The table below lists the work function and mean nearest-neighbour distance of 7 films that contain strontium, as calculated with PBEsol in GPAW 26.7.0.

```json
[
  {"crystal": "SrNi2Ge2(101)", "crystal structure": "I4/mmm", "film": "7.7 Å", "work function (eV)": 4.30, "mean nearest-neighbour distance (Å)": 2.42},
  {"crystal": "SrRu2As2(100)", "crystal structure": "I4/mmm", "film": "8.3 Å", "work function (eV)": 4.06, "mean nearest-neighbour distance (Å)": 2.56},
  {"crystal": "SrCu2Ge2(100)", "crystal structure": "I4/mmm", "film": "8.4 Å", "work function (eV)": 3.98, "mean nearest-neighbour distance (Å)": 2.56},
  {"crystal": "SrCu2As2(100)", "crystal structure": "I4/mmm", "film": "4.1 Å", "work function (eV)": 3.46, "mean nearest-neighbour distance (Å)": 2.52},
  {"crystal": "SrCaGeSn(010)", "crystal structure": "–", "film": "9 Å, Sr at the surface", "work function (eV)": 3.21, "mean nearest-neighbour distance (Å)": 2.89},
  {"crystal": "Sr2Pb(10-10)", "crystal structure": "–", "film": "11 Å, Pb at the surface", "work function (eV)": 3.20, "mean nearest-neighbour distance (Å)": 3.56},
  {"crystal": "Sr5Ga2Si8(001)", "crystal structure": "–", "film": "8 Å, Ga at the surface", "work function (eV)": 3.17, "mean nearest-neighbour distance (Å)": 2.66}
]
```

No crystal in the table exceeds Sr2Pb(10-10) in mean nearest-neighbour distance, which reaches 3.56 Å there, and none falls below SrNi2Ge2(101), at 2.42 Å. As a rule, though not always, the crystals whose mean nearest-neighbour distance is larger are those whose work function is smaller. Compare SrRu2As2(100) with SrCu2As2(100). The mean nearest-neighbour distance of SrRu2As2(100) is 2.56 Å, that of SrCu2As2(100) 2.52 Å, and yet the work function of SrRu2As2(100) (4.06 eV) is larger than that of SrCu2As2(100) (3.46 eV).